### Calculated formation energy, volume per atom, density and band gap for crystals of space group P-31m

Below are 13 crystals of space group P-31m with their formation energy, volume per atom, density and band gap, all computed at the PBEsol level using Quantum ESPRESSO.

| crystal | formation energy (eV/atom) | volume per atom (Å³) | density (g/cm³) | band gap (eV) |
|---|---|---|---|---|
| Li2ZrF6 | -3.480 | 11.035 | 3.66 | 6.83 |
| Li2MnF6 | -2.667 | 9.747 | 3.46 | 2.13 |
| PbSb2O6 | -1.444 | 14.739 | 6.84 | 1.90 |
| CdSb2O6 | -1.395 | 12.921 | 6.45 | 1.52 |
| GeSb2O6 | -1.305 | 13.155 | 5.78 | 1.43 |
| SnSb2O6 | -1.393 | 14.305 | 5.91 | 0.99 |
| HgAs2O6 | -1.051 | 11.699 | 7.04 | 0.71 |
| CuAuSn2 | -0.137 | 20.452 | 10.11 | 0.00 |
| W2N | -0.180 | 12.122 | 17.43 | 0.00 |
| Zr10Al7 | -0.361 | 20.000 | 5.38 | 0.00 |
| Zr10Pb7 | -0.348 | 22.875 | 10.09 | 0.00 |
| Mo2N | -0.446 | 11.943 | 9.54 | 0.00 |
| NiAuSn2 | -0.203 | 19.486 | 10.50 | 0.00 |

As the band gap rises, the formation energy mostly drops, though not in every case. GeSb2O6 runs against this trend: its band gap is larger than that of SnSb2O6 (1.43 eV against 0.99 eV), yet its formation energy, at -1.305 eV/atom, is higher than the -1.393 eV/atom of SnSb2O6. Usually, PBEsol gives band gaps smaller than those measured.